For 13 films that contain nitrogen, surface energy, work function, density of states near the Fermi level and mean nearest-neighbour distance as calculated with r2SCAN using the unnamed code.

| crystal | crystal structure | film | surface energy (J/m²) | work function (eV) | DOS within 0.2 eV of the Fermi level (states/eV per atom) | mean nearest-neighbour distance (Å) |
|---|---|---|---|---|---|---|
| HfTiNbN3(010) | Imm2 | 6.5 Å | 1.556 | 2.394 | 0.293 | 2.11 |
| TaNb2CN2(010) | Imm2 | 8.8 Å | 1.496 | 2.839 | 0.324 | 2.14 |
| HfTi5N6(100) | C2/m | 6.5 Å | 1.727 | 2.794 | 0.358 | 2.09 |
| Hf4N3(100) | I4/mmm | 11.2 Å | 1.688 | 2.782 | 0.420 | 2.21 |
| TiNbCN(010) | C2/m | 6.1 Å | 3.057 | 3.627 | 0.427 | 2.04 |
| Nb2WCN2(010) | Amm2 | 8.8 Å | 3.077 | 4.258 | 0.432 | 2.14 |
| TaMoN(101) | P4/nmm | 8.6 Å | 3.432 | 4.623 | 0.487 | 2.13 |
| Sc2CN(110) | P4/mmm | 6.9 Å | 1.365 | 4.220 | 0.501 | 2.24 |
| WMoN2(110) | Pmm2 | 5.0 Å | 1.920 | 3.754 | 0.512 | 2.07 |
| BaN2(010) | C2/c | 6.5 Å | 0.629 | 1.758 | 0.531 | 1.69 |
| TiMo3C2N2(11-20) | P-3m1 | 5.7 Å | 3.000 | 3.868 | 0.549 | 2.03 |
| LaNiBN(001) | P4/nmm | 7.4 Å | 0.962 | 1.947 | 0.557 | 1.92 |
| Zr2N(100) | rutile | 13.4 Å | 2.542 | 3.406 | 0.671 | 2.23 |

The highest density of states near the Fermi level belongs to Zr2N(100) at 0.671 states/eV per atom, the lowest density of states near the Fermi level to HfTiNbN3(010) at 0.293 states/eV per atom. In this table, density of states near the Fermi level does not follow mean nearest-neighbour distance in any clear way. 3 crystals contain hafnium. Their mean density of states near the Fermi level is 0.357 states/eV per atom, that of the others 0.499 states/eV per atom. Similar mean nearest-neighbour distance, different density of states near the Fermi level: HfTi5N6(100) has 2.09 Å and 0.358 states/eV per atom, WMoN2(110) has 2.07 Å and 0.512 states/eV per atom.